# Computed values of ionisation energy and band gap for sheets that contain germanium

I used GPAW with PBE0@PBE to calculate the ionisation energy and band gap of 7 sheets that contain germanium. The table collects the results. Before the calculations, the crystal structures had been relaxed with rev-vdW-DF2.

| crystal | form | ionisation energy (eV) | band gap (eV) |
|---|---|---|---|
| GeI2 | 3 layers | 6.47 | 3.4 |
| GeSnO2 | single layer | 6.58 | 3.2 |
| GeS | 4 layers | 5.57 | 2.6 |
| GeSe | single layer | 5.07 | 2.2 |
| GeSnSeS | 2 layers | 5.21 | 1.9 |
| GeSnTe2 | single layer | 4.99 | 1.7 |
| GeSnBi4Te8 | 2 layers | 5.34 | 1.4 |

Of the crystals listed, GeSnO2 has the highest ionisation energy (6.58 eV) and GeSnTe2 the lowest ionisation energy (4.99 eV). Crystals with a larger band gap mostly have a higher ionisation energy as well. The tendency does not hold for GeSe and GeSnBi4Te8. The band gap of GeSe is larger (2.2 eV against 1.4 eV), but its ionisation energy (5.07 eV) is lower than that of GeSnBi4Te8 (5.34 eV).